# A table of density of states near the Fermi level, degree of spin polarisation near the Fermi level and degree of spin polarisation near the Fermi level for crystals that contain cobalt

This table lists the density of states near the Fermi level, degree of spin polarisation near the Fermi level and degree of spin polarisation near the Fermi level of 9 crystals that contain cobalt. All values were calculated with PBEsol in VASP.

| crystal | structure | DOS within 0.2 eV of the Fermi level (states/eV per atom) | degree of spin polarisation (%) | degree of spin polarisation (%) |
|---|---|---|---|---|
| La2TiCoO6 | Fm-3m | 0.22 | 100.00 | 99 |
| Lu2TiCoO6 | Fm-3m | 0.24 | 84.01 | 82 |
| Y2TiCoO6 | Fm-3m | 0.25 | 80.28 | 78 |
| MnCoSb4 | P2/m | 0.49 | 31.16 | 36 |
| MnCoF4 | Cmmm | 0.49 | 100.00 | 100 |
| FeCo3B4 | Pm | 0.55 | 4.37 | 44 |
| FeCo2Ni3 | C2/m | 1.09 | 72.71 | 71 |
| TiCo | P4/nmm | 1.17 | 15.49 | 11 |
| Pr2TiCoO6 | Fm-3m | 1.92 | 99.95 | 83 |

Now group the crystals. Take the 4 that contain oxygen. Their degree of spin polarisation near the Fermi level averages 91.06 %. For the rest, the average is 44.75 %. The degree of spin polarisation near the Fermi level and the degree of spin polarisation near the Fermi level tend to rise together in this table. A crystal with a higher degree of spin polarisation near the Fermi level will most often have a higher degree of spin polarisation near the Fermi level. A few may break the pattern. The trend does not hold for every pair. Compare FeCo3B4 with MnCoSb4. The degree of spin polarisation near the Fermi level of FeCo3B4 is 44 %, that of MnCoSb4 is 36 %. But the degree of spin polarisation near the Fermi level of FeCo3B4 is lower, at 4.37 % against 31.16 %.